### Volume per atom, minimum direct gap and elastic constant C13 of crystals of space group P3m1

This table gathers 10 crystals of space group P3m1 and gives the volume per atom, minimum direct gap and elastic constant C13 of each, as r2SCAN predicts them in the unnamed code.

```
crystal	volume per atom (Å³)	minimum direct gap (eV)	C13 (GPa)
Mg2Zn2SeS3	21.910	2.4	41
Zn3CdTe3Se	28.674	0.7	29
AlB2Sb2As	19.824	1.5	34
Si3Ge	20.711	1.0	31
AlGa2In3As6	25.610	0.4	31
MgZn2Te3	30.250	1.9	27
LaScO3	13.894	4.2	78
AlAgS2	18.348	2.4	50
AlGaBN3	9.269	3.8	105
MgCd3O4	15.203	0.5	97
```

Where the volume per atom is larger, the elastic constant C13 tends to be lower. The trend does not hold for Mg2Zn2SeS3 and AlB2Sb2As. The volume per atom of Mg2Zn2SeS3 (21.910 Å³) exceeds that of AlB2Sb2As (19.824 Å³), while the elastic constant C13 of Mg2Zn2SeS3 (41 GPa) is higher than the 34 GPa of AlB2Sb2As.